Computed density, net spin moment per atom, degree of spin polarisation near the Fermi level and band gap across crystals that contain lithium

This table contains 8 crystals that contain lithium and their density, net spin moment per atom, degree of spin polarisation near the Fermi level and band gap, each calculated with PBEsol in VASP.

| crystal | density (g/cm³) | net moment per atom (μB) | degree of spin polarisation (%) | band gap (eV) |
|---|---|---|---|---|
| LiDyPd4 (F-43m) | 9.587 | 0.79 | 81.70 | 0.00 |
| Li2Co3Ni3C2 (P-4m2) | 6.468 | 0.12 | 58.67 | 0.00 |
| LiDySe2 (R-3m) | 6.123 | 1.25 | 98.13 | 0.00 |
| LiTbSi (half-Heusler) | 5.557 | 2.01 | 95.66 | 0.00 |
| Li6CoPb2 (P-62m) | 5.285 | 0.09 | 58.23 | 0.00 |
| Li2CoCuO4 (I-4m2) | 5.098 | 0.15 | 44.68 | 0.00 |
| SrLiMnAs2 (I-4m2) | 5.064 | 0.75 | 14.58 | 0.00 |
| Li2VFeS4 (C2/m) | 3.627 | 0.24 | 1.52 | 0.00 |

The highest density in the table belongs to LiDyPd4, at 9.587 g/cm³. The lowest density belongs to Li2VFeS4, at 3.627 g/cm³. Crystals with a higher degree of spin polarisation near the Fermi level tend to have a higher density. The tendency does not hold for LiDySe2 and LiDyPd4. Although LiDySe2 has the higher degree of spin polarisation near the Fermi level, 98.13 % compared with 81.70 %, its density of 6.123 g/cm³ is lower than the 9.587 g/cm³ of LiDyPd4. LiTbSi and Li2Co3Ni3C2 form a further exception: LiTbSi has the higher degree of spin polarisation near the Fermi level (95.66 % against 58.67 %), yet its density is lower than that of Li2Co3Ni3C2 (5.557 g/cm³ against 6.468 g/cm³).